Crystals that contain sodium and their calculated density, mean nearest-neighbour distance and band gap

The table lists the density, mean nearest-neighbour distance and band gap of 13 crystals that contain sodium, calculated with r2SCAN in VASP.

| crystal | density (g/cm³) | mean nearest-neighbour distance (Å) | band gap (eV) |
|---|---|---|---|
| BaNa6As (R-3m) | 2.1 | 3.1945 | 0.000 |
| NaMnH3 (cubic perovskite) | 2.6 | 2.0264 | 1.468 |
| KNaF2 (R-3m) | 2.7 | 2.4228 | 7.004 |
| Na2LiSb (Heusler) | 3.0 | 3.1575 | 1.138 |
| Na6SbAsO8 (P23) | 3.3 | 1.9905 | 3.305 |
| Na4Se5S (Cm) | 3.5 | 2.5869 | 0.916 |
| NaAgSe (P4/nmm) | 5.0 | 2.8195 | 0.753 |
| NaCdSb (Pnma) | 5.3 | 2.9950 | 0.403 |
| NaSbN2 (R-3m) | 5.8 | 2.2422 | 2.179 |
| Na4TaSb3O12 (P-1) | 6.1 | 2.0416 | 2.837 |
| NaTl2RhF6 (Fm-3m) | 7.1 | 2.2178 | 2.356 |
| NaFe4Sb12 (Im-3) | 7.3 | 2.6153 | 0.000 |
| NaHfTiBiO6 (F-43m) | 7.4 | 2.1178 | 1.725 |

For the majority of entries, a larger band gap is accompanied by a smaller mean nearest-neighbour distance. KNaF2 and NaMnH3 run counter to this trend. The band gap is 7.004 eV for KNaF2 and 1.468 eV for NaMnH3, whereas the mean nearest-neighbour distance is 2.4228 Å and 2.0264 Å, so that the mean nearest-neighbour distance of KNaF2 is larger despite its larger band gap.